Crystals of space group P6_3/mcm and their density and volume per atom

For 12 crystals of space group P6_3/mcm, this entry gives density and volume per atom as obtained from r2SCAN calculations in GPAW. The mean atomic mass is not a calculated result. It follows from the chemical formula.

| crystal | density (g/cm³) | volume per atom (Å³) | mean atomic mass (u) |
|---|---|---|---|
| Nb5As6 | 7.31 | 18.874 | 83.1 |
| Zr3Ti2Si3 | 5.38 | 17.499 | 56.7 |
| Zr5CuSn3 | 7.66 | 21.098 | 97.3 |
| Y5Pb3 | 7.55 | 29.313 | 133.3 |
| Hf3Ti2Ga3 | 9.61 | 18.156 | 105.0 |
| Hf5Ga3 | 11.68 | 19.582 | 137.7 |
| Rb2CO3 | 3.72 | 17.188 | 38.5 |
| Mo5Si3 | 8.10 | 14.446 | 70.5 |
| Ti3V2Si3 | 4.78 | 14.306 | 41.2 |
| Nb5Si3 | 7.02 | 16.228 | 68.6 |
| Zr3Ta2Si3 | 8.38 | 17.829 | 90.0 |
| Nb5N6 | 7.48 | 11.065 | 49.9 |

A larger volume per atom goes, on the whole, with a higher mean atomic mass. Compared with Mo5Si3, Zr3Ti2Si3 has a larger volume per atom, 17.499 Å³ against 14.446 Å³. Even so, its mean atomic mass of 56.7 u is lower than that of Mo5Si3, 70.5 u.